# Point defects in crystals that contain gallium: maximum atomic spin moment and density of states near the Fermi level

Listed below are the maximum atomic spin moment and density of states near the Fermi level of 6 point defects in crystals that contain gallium. All values were obtained from calculations with r2SCAN in the unnamed code.

| crystal | crystal structure | defect | max. spin moment of an atom (μB) | DOS within 0.4 eV of the Fermi level (states/eV per atom) |
|---|---|---|---|---|
| GaFe3Co4 | P4/mmm | Ga-on-Fe antisite (site 3 of 3), cell of 32 atoms | 3.051 | 0.303 |
| MnGaGe | P4/nmm | Al-doped, cell of 24 atoms | 2.832 | 0.429 |
| GaFeCo2 | Heusler | Ir-doped, cell of 32 atoms | 2.993 | 0.439 |
| GaFe3 | P6_3/mmc | middle pair of Ni dopants, cell of 24 atoms | 2.806 | 0.572 |
| GaFe3Ge2 | P6/mmm | Ge vacancy, cell of 35 atoms | 2.443 | 0.470 |
| GaCo | CsCl type | Si-doped, cell of 32 atoms | 0.749 | 0.471 |

As a rule, the crystals with the larger maximum atomic spin moment are those with the lower density of states near the Fermi level. Ir-doped GaFeCo2 and Al-doped MnGaGe run against this tendency. Although Ir-doped GaFeCo2 has the larger maximum atomic spin moment (2.993 μB, compared with 2.832 μB for Al-doped MnGaGe), its density of states near the Fermi level of 0.439 states/eV per atom is higher than the 0.429 states/eV per atom of Al-doped MnGaGe. The maximum atomic spin moment is nearly the same for the Ga-on-Fe antisite in GaFe3Co4 and Ir-doped GaFeCo2, at 3.051 μB and 2.993 μB. Their density of states near the Fermi level, however, is 0.303 states/eV per atom and 0.439 states/eV per atom. The largest maximum atomic spin moment in the table is found for the Ga-on-Fe antisite in GaFe3Co4 (3.051 μB), the smallest for Si-doped GaCo (0.749 μB).